The table below lists the density of states near the Fermi level and defect formation energy of 10 point defects in crystals that contain germanium, as calculated with PBE in VASP.

```
crystal     crystal structure                                                defect  DOS within 0.4 eV of the Fermi level (states/eV per atom)  defect formation energy (eV)
Ge5C                     C2/m                           C vacancy, cell of 23 atoms                                                       0.20                          1.12
Si3GeSn2                 P3m1                   Si-on-Ge antisite, cell of 24 atoms                                                       0.09                          0.08
Si7Ge                      R3                   Si-on-Ge antisite, cell of 32 atoms                                                       0.12                          1.28
MoSiGe                   I4mm                   Ge-on-Mo antisite, cell of 27 atoms                                                       0.28                          4.52
GeSn              zinc blende                   Sn-on-Ge antisite, cell of 32 atoms                                                       0.08                          0.13
Ge                        R-3                      C interstitial, cell of 33 atoms                                                       0.20                          2.61
ZrTiSi2Ge2               F222                   Zr-on-Ge antisite, cell of 36 atoms                                                       0.43                          0.88
Si4Ge3C                 P-43m                    C-on-Si antisite, cell of 32 atoms                                                       0.12                          2.54
SiGeSn                   P3m1  Si vacancy (next to 3 Ge and 1 Sn), cell of 23 atoms                                                       0.16                          1.58
AlGeAsSe               P4/mmm                          Ge vacancy, cell of 31 atoms                                                       0.25                         -0.03
```

There is no obvious connection here between defect formation energy and density of states near the Fermi level. The density of states near the Fermi level ranges from 0.08 states/eV per atom for the Sn-on-Ge antisite in GeSn to 0.43 states/eV per atom for the Zr-on-Ge antisite in ZrTiSi2Ge2. Dividing the table into the 3 crystals that contain tin and those that do not gives mean density of states near the Fermi level values of 0.11 states/eV per atom and 0.23 states/eV per atom respectively.